# Single layers and their minimum direct gap, mean nearest-neighbour distance and electron affinity

Below are 11 single layers. For each, the minimum direct gap, mean nearest-neighbour distance and electron affinity are given. The values come from rev-vdW-DF2 calculations in CP2K 2026.2.

```
crystal   minimum direct gap (eV)  mean nearest-neighbour distance (Å)  electron affinity (eV)
Hf3TiSe8                    0.189                                2.627                   5.384
ZrHfSe4                     0.505                                2.684                   5.294
Ge2TeSe                     0.784                                2.677                   3.643
SnSe2                       1.030                                2.763                   5.472
ZrHfS4                      1.144                                2.540                   5.501
NbReSe4                     1.276                                2.544                   4.185
YGeSbSe4                    1.383                                2.719                   4.819
GaSe                        1.963                                2.472                   4.018
WO2                         2.008                                2.041                   5.469
SnO2                        2.835                                2.134                   6.056
ZrHfO4                      4.671                                2.094                   3.657
```

Of all entries, ZrHfO4 has the largest minimum direct gap: 4.671 eV. At the other end is Hf3TiSe8, with 0.189 eV. There is a negative tendency. Where the mean nearest-neighbour distance is larger, the minimum direct gap is mostly smaller. Compare SnSe2 and Hf3TiSe8. The mean nearest-neighbour distance of SnSe2 is larger: 2.763 Å against 2.627 Å. But its minimum direct gap is larger: 1.030 eV against 0.189 eV.